Crystals that contain oxygen: net spin moments per atom

r2SCAN calculations performed in Quantum ESPRESSO provide the net spin moments per atom of the 13 crystals that contain oxygen collected here. Prior to these calculations, all structures were relaxed with PBEsol. No calculation is needed for the mean atomic mass, which follows from the composition given by the formula.

```
crystal            mean atomic mass (u)  net moment per atom (μB)
Li2MnO2F (Cc)                      20.0                      0.67
TiVO4 (Cmmm)                       27.1                      0.17
Ti2AlFeO6 (R-3)                    27.5                      0.30
MgTi2NiO6 (R3)                     27.5                      0.20
Ti2MnNiO6 (R3)                     30.5                      0.70
NiO (Cmc2_1)                       37.3                      1.00
HfTiNb2O8 (Cmm2)                   45.0                      0.17
La2AlFeO6 (R-3)                    45.7                      0.50
Sr2MnWO6 (Fm-3m)                   51.0                      0.43
Hf2TiNbO8 (Cmm2)                   52.1                      0.08
HfTiTa2O8 (Cmm2)                   59.7                      0.15
Ba2CaOsO6 (Fm-3m)                  60.1                      0.20
Ba2MnWO6 (Fm-3m)                   60.9                      0.50
```

No crystal in the table exceeds the net spin moment per atom of NiO (1.00 μB), and none falls below that of Hf2TiNbO8 (0.08 μB). The net spin moment per atom shows no systematic dependence on the mean atomic mass for these crystals. Averaged over the 3 crystals that contain hafnium, the net spin moment per atom is 0.13 μB. For the remaining crystals the mean is 0.47 μB.